# Band gap, ionisation energy and electron affinity of single layers

The table lists the band gap, ionisation energy and electron affinity of 15 single layers, calculated with MS2 in GPAW. Before these calculations, all structures had been relaxed with PBE.

| crystal | band gap (eV) | ionisation energy (eV) | electron affinity (eV) |
|---|---|---|---|
| PbO | 2.676 | 4.73 | 2.1 |
| GeS | 1.876 | 5.18 | 3.3 |
| Ge2SeS | 1.451 | 4.80 | 3.4 |
| WMoTe4 | 1.084 | 4.94 | 3.9 |
| WMoSe2S2 | 1.581 | 5.63 | 4.0 |
| MnBiSbTe4 | 0.596 | 4.69 | 4.1 |
| WMoS4 | 1.721 | 6.00 | 4.3 |
| Y2Se3 | 2.405 | 6.97 | 4.6 |
| VReS4 | 1.160 | 5.77 | 4.6 |
| As2Se3 | 0.825 | 5.55 | 4.7 |
| GeBrN | 1.734 | 6.62 | 4.9 |
| SnBrN | 1.539 | 6.46 | 4.9 |
| Sb2Se3 | 0.658 | 5.61 | 4.9 |
| Hf3TeS5 | 1.109 | 6.10 | 5.0 |
| Bi2Se3 | 1.008 | 6.14 | 5.1 |

Bi2Se3 has the largest electron affinity, 5.1 eV, while PbO has the smallest, 2.1 eV. Where the electron affinity is larger, the ionisation energy is mostly higher too. MnBiSbTe4 and GeS go against this tendency. The electron affinity of MnBiSbTe4 is larger (4.1 eV against 3.3 eV), yet its ionisation energy is lower: 4.69 eV against 5.18 eV.